# Calculated density and volume per atom of crystals that contain oxygen

For 10 crystals that contain oxygen, the density and volume per atom were calculated with PET-MAD-S 1.6 in UPET. The values are given below. Mean atomic masses are taken from the formulas, not from the calculations.

```
crystal,structure,mean atomic mass (u),density (g/cm³),volume per atom (Å³)
AlCoO3,R-3,26.8,5.2,8.5
NbVO5,Cm,32.0,4.0,13.1
SrCaZrTiO6,F-43m,36.3,4.7,12.8
WMo2TeO12,Cm,43.5,5.2,13.9
Ba2TiSnO6,P4/mmm,53.7,6.6,13.5
AlBiO3,R3c,56.8,8.5,11.1
Hf3TiO8,P4/mmm,59.3,9.5,10.4
TaInO4,Cmcm,60.0,6.7,14.8
Sr3Hf2O7,I4/mmm,61.0,6.9,14.7
Hf3NbO8,P-4m2,63.0,9.6,10.9
```

As a rule, the density rises with the mean atomic mass in this table. Against the tendency, the density of TaInO4 is lower than that of AlBiO3 (6.7 g/cm³ against 8.5 g/cm³), although TaInO4 has the higher mean atomic mass (60.0 u against 56.8 u). The volume per atom of TaInO4 is 14.8 Å³, that of AlBiO3 is 11.1 Å³. Since density is the mean atomic mass divided by this volume, the greater room taken by the atoms of TaInO4 makes it the less dense crystal, although its atoms are heavier. An exception is also observed between Sr3Hf2O7 and Hf3TiO8. With mean atomic mass values of 61.0 u and 59.3 u, the higher mean atomic mass belongs to Sr3Hf2O7. However, the density of Sr3Hf2O7 (6.9 g/cm³) is lower than that of Hf3TiO8 (9.5 g/cm³). Although the atoms of Sr3Hf2O7 are heavier on average than those of Hf3TiO8, its density is lower. The volume per atom is 14.7 Å³ for Sr3Hf2O7 and 10.4 Å³ for Hf3TiO8, and since density is mean atomic mass over volume per atom, the larger volume explains the result. The density of Hf3NbO8, 9.6 g/cm³, is the highest density in the table. At the other end stands NbVO5 with 4.0 g/cm³. Hf3TiO8 (mean atomic mass 59.3 u, density 9.5 g/cm³) and TaInO4 (mean atomic mass 60.0 u, density 6.7 g/cm³) match in the one property but not in the other.

Whether each of these crystals can actually be made is not established by such calculations, and some are known only on paper.